### Films that contain aluminium: mean nearest-neighbour distance and surface energy

The 13 films that contain aluminium in the table come with their mean nearest-neighbour distance and surface energy. These are MACE-MPA-0 results from MACE.

```
crystal           crystal structure    film  mean nearest-neighbour distance (Å)  surface energy (J/m²)
Al3Cu2(10-10)                 P-3m1  14.4 Å                                 2.46                  1.302
ScAlGaN3(010)                  Imm2   4.3 Å                                 2.08                  0.888
Al2Cu(101)                   I4/mcm   9.4 Å                                 2.51                  1.044
Al4Ag3(11-20)                   R3m   7.3 Å                                 2.72                  0.848
Al2NiPt(110)                   Pmmm   6.4 Å                                 2.52                  1.235
ZnAlAsSe(11-20)                 R3m   4.0 Å                                 2.41                  0.436
AlCu(100)                      C2/m  10.9 Å                                 2.48                  1.416
Al2Cd(100)                     Immm   7.2 Å                                 2.79                  0.651
Al2AsP(11-20)                   R3m   6.0 Å                                 2.35                  0.713
Al2CoCu(110)                   Cmme   4.2 Å                                 2.45                  1.424
EuAl2GaAs(11-20)               P3m1   8.5 Å                                 2.65                  0.657
AlAs(110)               zinc blende  18.1 Å                                 2.46                  0.654
BaAl4(100)                   I4/mmm  13.6 Å                                 2.85                  0.730
```

Sorting by mean nearest-neighbour distance does not bring any clear order into the surface energy. AlCu(100) and AlAs(110) have nearly the same mean nearest-neighbour distance, 2.48 Å and 2.46 Å. Their surface energy differs clearly: 1.416 J/m² against 0.654 J/m². Of all entries, BaAl4(100) has the largest mean nearest-neighbour distance, 2.85 Å. ScAlGaN3(010) has the smallest one, 2.08 Å.